**Crystals that contain indium: minimum direct gaps**

The minimum direct gaps shown here were calculated for 18 crystals that contain indium with GPAW 26.7.0 at the HSE06@PBE level. The geometries come from a prior relaxation with PBEsol. The mean atomic mass needs no calculation, since it follows from each formula.

| crystal | structure | mean atomic mass (u) | minimum direct gap (eV) |
|---|---|---|---|
| Al2GaInN4 | Pmm2 | 36.82 | 2.97 |
| Al3InSn2O8 | Cm | 40.08 | 2.70 |
| InBiC3N6 | R3c | 40.35 | 3.64 |
| GaIn3AsP3 | Pmm2 | 72.75 | 1.16 |
| AlInCdTe4 | I-4 | 109.23 | 1.89 |
| Al2InSb3 | P3m1 | 89.01 | 1.36 |
| In3P2N | Cmc2_1 | 70.07 | 1.04 |
| In3IBr2 | P-6m2 | 105.19 | 1.24 |
| AlInO3 | Cm | 37.96 | 3.79 |
| Al2InAs3 | Cm | 65.59 | 1.83 |
| Al4GaInN6 | P3m1 | 31.38 | 2.62 |
| YInB2N4 | P2/m | 35.17 | 3.40 |
| AlGa2InSb4 | Pmm2 | 96.04 | 0.83 |
| Al3InN4 | Pm | 31.47 | 3.33 |
| AlIn3O6 | R3 | 46.74 | 3.44 |
| AlInAsP | Pmn2_1 | 61.92 | 2.02 |
| AlInAsP | Cc | 61.92 | 2.02 |
| Al7InN8 | P3m1 | 25.98 | 2.60 |

At 3.79 eV, the minimum direct gap of AlInO3 is the largest in the table. At 0.83 eV, that of AlGa2InSb4 is the smallest. Most crystals with a larger minimum direct gap have a lower mean atomic mass, with some exceptions. InBiC3N6 and Al7InN8 go against this. InBiC3N6 has the larger minimum direct gap (3.64 eV against 2.60 eV), yet its mean atomic mass, 40.35 u, is higher than that of Al7InN8, 25.98 u. AlInCdTe4 and In3P2N also run against the trend. The minimum direct gap of AlInCdTe4 is larger (1.89 eV against 1.04 eV), but the mean atomic mass of AlInCdTe4, 109.23 u, is higher than the 70.07 u found for In3P2N. The 3 crystals that contain oxygen have a mean minimum direct gap of 3.31 eV, the others one of 2.13 eV.